Below are 10 crystals that contain arsenic with their formation energy, volume per atom and density, as calculated in MACE 0.3.16 with MACE-MPA-0. Keep in mind that the mean atomic mass is worked out from the formula alone.

```
crystal    structure  mean atomic mass (u)  formation energy (eV/atom)  volume per atom (Å³)  density (g/cm³)
Ba8Sb2AsP       Amm2                120.67                     -0.8021                 40.52            4.945
Pb4As         I4/mmm                180.74                      0.0496                 29.75           10.087
BaAgAs      P6_3/mmc                106.71                     -0.7955                 28.28            6.265
Ga4As3P          R3m                 66.83                     -0.3654                 22.91            4.843
In5AsP2N2      I-4m2                 73.90                      0.0050                 22.30            5.503
Ga3BAs4         P3m1                 64.96                     -0.1002                 21.37            5.046
Al4AsPS3       P-6m2                 34.44                     -0.3997                 19.62            2.914
TlPt5As       P4/mmm                179.24                     -0.1413                 17.07           17.436
ScVAlAs       Pmn2_1                 49.45                     -0.4524                 16.70            4.918
TaSiAs        P4/nmm                 94.65                     -0.5179                 16.20            9.699
```

On the whole, the mean atomic mass and the density go up together: a higher mean atomic mass tends to come with a higher density. Ba8Sb2AsP and In5AsP2N2 do not follow this. The mean atomic mass of Ba8Sb2AsP is higher (120.67 u versus 73.90 u), but its density of 4.945 g/cm³ is lower than the 5.503 g/cm³ of In5AsP2N2. Ba8Sb2AsP has the heavier atoms, yet it is still the less dense crystal. That comes down to volume: each atom in Ba8Sb2AsP takes up 40.52 Å³, while in In5AsP2N2 it takes up 22.30 Å³. Compare Pb4As and TlPt5As. Their mean atomic masses are close, 180.74 u and 179.24 u, while their densities are clearly apart, 10.087 g/cm³ and 17.436 g/cm³.